Calculated distance to the site's neighbours, change in volume per atom and substitution energy for point defects in crystals that contain tin

For 12 point defects in crystals that contain tin, distance to the site's neighbours, change in volume per atom and substitution energy were calculated with SevenNet-0, using SevenNet. The table gives the results.

| crystal | crystal structure | defect | mean distance to neighbours (Å) | change in volume (%) | substitution energy (eV) |
|---|---|---|---|---|---|
| SnSe | rock salt | Li-doped, cell of 32 atoms | 2.928 | -1.992 | -1.315 |
| InCo3SnS2 | R-3m | Bi-doped, cell of 28 atoms | 2.728 | 0.917 | 0.633 |
| SnO2 | rutile | P-doped, +2% biaxial strain in the (001) plane, cell of 24 atoms | 2.372 | 2.684 | 5.517 |
| Mo3Sn | Pm-3n | Ga-doped, cell of 32 atoms | 2.809 | -0.975 | -0.683 |
| SnSiO4 | C222_1 | Ge-doped, cell of 24 atoms | 1.757 | -3.558 | -0.840 |
| AuSn | NiAs type | Na-doped, cell of 32 atoms | 3.027 | -0.090 | -0.592 |
| SrSnO3 | Imma | Cl-doped, cell of 40 atoms | 2.485 | 3.968 | 2.563 |
| Mg6AlSn | P-6m2 | Cd-doped, cell of 24 atoms | 3.139 | -0.120 | -0.011 |
| Ba2ZrSnO6 | P4/mmm | Cl-doped, cell of 40 atoms | 2.481 | 3.247 | 2.586 |
| HfSnO4 | Cmmm | Cl-doped, cell of 24 atoms | 2.508 | 6.043 | 3.584 |
| PtSn | NiAs type | Au-doped, cell of 32 atoms | 2.843 | 0.719 | 0.867 |
| Ir5Sn7 | I4mm | Bi-doped, cell of 36 atoms | 2.805 | 0.526 | 0.713 |

Mostly, the substitution energy is higher in crystals whose change in volume per atom is larger. Cl-doped SrSnO3 and P-doped SnO2 go against this. Cl-doped SrSnO3 has the larger change in volume per atom (3.968 % against 2.684 %), yet its substitution energy is lower: 2.563 eV against 5.517 eV. Each defect is neutral, and its energy counts atoms exchanged with the pure elements.